A table of computed mean nearest-neighbour distance and density for crystals that contain tungsten

We report the mean nearest-neighbour distance and density of 9 crystals that contain tungsten. All values were computed with optB88-vdW in VASP 6.6.1.

```json
[
  {"crystal": "WS3 (ReO3 type)", "mean nearest-neighbour distance (Å)": 2.345, "density (g/cm³)": 4.507},
  {"crystal": "AlWS4 (C2/m)", "mean nearest-neighbour distance (Å)": 2.333, "density (g/cm³)": 5.015},
  {"crystal": "WSiGe (I4mm)", "mean nearest-neighbour distance (Å)": 2.649, "density (g/cm³)": 10.666},
  {"crystal": "V2W2CN3 (Pmm2)", "mean nearest-neighbour distance (Å)": 2.128, "density (g/cm³)": 11.234},
  {"crystal": "Hf3W4Si5 (Cm)", "mean nearest-neighbour distance (Å)": 2.544, "density (g/cm³)": 11.604},
  {"crystal": "WMoC (Pca2_1)", "mean nearest-neighbour distance (Å)": 2.115, "density (g/cm³)": 12.790},
  {"crystal": "W3Mo5 (Im-3m)", "mean nearest-neighbour distance (Å)": 2.742, "density (g/cm³)": 13.489},
  {"crystal": "HfTaWC3 (C2/c)", "mean nearest-neighbour distance (Å)": 2.218, "density (g/cm³)": 14.123},
  {"crystal": "TaVW2 (Pmmm)", "mean nearest-neighbour distance (Å)": 2.743, "density (g/cm³)": 15.663}
]
```

We find no clear trend between the density and the mean nearest-neighbour distance. Among these crystals, the density is highest for TaVW2 (15.663 g/cm³). It is lowest for WS3 (4.507 g/cm³).